**Calculated electron affinity, minimum direct gap, ionisation energy and layer spacing of sheets that contain oxygen**

Calculations with PBE+D3(BJ) in CP2K 2026.2 give the electron affinity, minimum direct gap, ionisation energy and layer spacing of the 7 sheets that contain oxygen listed below.

\begin{tabular}{lrrrrr}
\hline
crystal & form & electron affinity (eV) & minimum direct gap (eV) & ionisation energy (eV) & layer spacing (Å) \\
\hline
LiIO4 & 2 layers & 7.01 & 1.4 & 8.44 & 2.9831 \\
SnO2 & parallel, O over a deeper O & 6.85 & 1.9 & 8.57 & 4.3358 \\
LuBiS2O & 2 layers & 4.47 & 0.6 & 5.03 & 13.8237 \\
Tl2O & parallel, Tl over O & 3.87 & 0.9 & 4.76 & 6.3170 \\
LaIO & 2 layers & 2.87 & 3.8 & 6.63 & 9.0694 \\
As2O3 & 3 layers & 2.53 & 3.5 & 5.99 & 4.3649 \\
H3OF & 2 layers & 1.65 & 7.3 & 8.95 & 3.2292 \\
\hline
\end{tabular}

LuBiS2O has the largest layer spacing in the table, 13.8237 Å, and LiIO4 has the smallest, at 2.9831 Å. As a rule, though not without exceptions, a higher ionisation energy goes with a smaller layer spacing in this table. The tendency does not hold for SnO2 and LiIO4. The ionisation energy of SnO2 is higher (8.57 eV against 8.44 eV), but its layer spacing is larger (4.3358 Å against 2.9831 Å).